The table we put together listed the maximum atomic spin moment and gap between filled and empty levels of 16 point defects in crystals that contain silicon, all calculated with PBE in Quantum ESPRESSO 7.5.

| crystal | crystal structure | defect | max. spin moment of an atom (μB) | gap between filled and empty levels (eV) |
|---|---|---|---|---|
| BaTiSi3O9 | P-6c2 | Ba interstitial, cell of 29 atoms | 0.82 | 0.000 |
| SiGe3Sn2N8 | Pm | Sn vacancy (site 2 of 2), cell of 27 atoms | 0.55 | 0.000 |
| TiSiO4 | C2 | N-doped, cell of 36 atoms | 0.51 | 0.626 |
| SiSn3O8 | C2/m | Sn vacancy (site 2 of 2), cell of 35 atoms | 0.49 | 0.000 |
| SiGe3O8 | P2 | F interstitial, cell of 25 atoms | 0.48 | 0.915 |
| Zn2SiO4 | I-42d | Zn-on-Si antisite, cell of 28 atoms | 0.30 | 0.000 |
| Si2GeN4 | Pm | N interstitial, cell of 29 atoms | 0.22 | 0.801 |
| SiGeO4 | P2_1 | Ga-doped, cell of 24 atoms | 0.16 | 0.022 |
| NaGaSi2O6 | C2/c | 12.5% Sb | 0.15 | 0.175 |
| Si2GeO6 | C2 | 12.5% Al | 0.15 | 0.020 |
| SiO2 | P3_221 | 11.1% Al | 0.15 | 0.000 |
| MgSiO3 | R32 | Ga-doped, cell of 40 atoms | 0.11 | 0.000 |
| Si2N2O | Cmc2_1 | S-doped, cell of 40 atoms | 0.11 | 1.017 |
| Hf2SiSnO8 | I-4m2 | Ga-doped, cell of 48 atoms | 0.10 | 0.000 |
| Mg4Si3SnN8 | C2 | Al-doped, cell of 32 atoms | 0.08 | 0.000 |
| Mg2SiSnN4 | I-4 | Al-doped, cell of 32 atoms | 0.06 | 0.000 |

The gaps between filled and empty levels and maximum atomic spin moments in the table did not line up in any clear way.